Comparison of effective electron masses across crystals that contain arsenic

The table lists the effective electron masses of 9 crystals that contain arsenic, calculated with PBE in GPAW. The structures used here are those obtained by relaxation with PBEsol. Unlike the other columns, the mean atomic mass requires no calculation, only the formula.

```
crystal         structure  mean atomic mass (u)  electron mass (mₑ)
AlGaSbAs             P3m1                  73.3                0.12
FeAsS              P2_1/c                  54.3                2.78
Al3Ga2Sb2As3           Cm                  68.9                0.25
Al3SbAsP               Cm                  51.4                0.33
Al3Ga3Sb2As2P2         Pm                  62.1                0.16
Ga4InAs5              I-4                  76.8                0.02
Al3Ga2InAs6            Cm                  65.4                0.06
AlInAs2             P-4m2                  72.9                0.06
Al2In3SbAs4            Cm                  82.0                0.03
```

No crystal in the table exceeds the effective electron mass of FeAsS, which is 2.78 mₑ. None falls below that of Ga4InAs5, which is 0.02 mₑ. A higher mean atomic mass generally goes with a smaller effective electron mass. An exception is AlGaSbAs. With a higher mean atomic mass than Al3Ga2InAs6 (73.3 u and 65.4 u), it has the larger effective electron mass (0.12 mₑ and 0.06 mₑ).